# Computed density, lattice parameter c and effective electron mass of crystals of space group P4mm that contain fluorine

I calculated the density, lattice parameter c and effective electron mass of 6 crystals of space group P4mm that contain fluorine with PBE+D3(BJ) in GPAW. The results are in the table.

```
crystal    density (g/cm³)   c (Å)  electron mass (mₑ)
AlCuCl2F2              3.2   8.025                0.34
Ba2SnPbF8              5.9  10.672                0.64
Ca2SnPbF8              5.0   9.846                0.66
Sr2SnPbF8              5.5  10.130                0.67
Ca2CdSnF8              4.3   9.594                0.79
SrCa2SnF8              3.9   9.564                1.30
```

The lattice parameter c is largest for Ba2SnPbF8 (10.672 Å) and smallest for AlCuCl2F2 (8.025 Å). Every crystal has the same place in the order by density as in the order by lattice parameter c.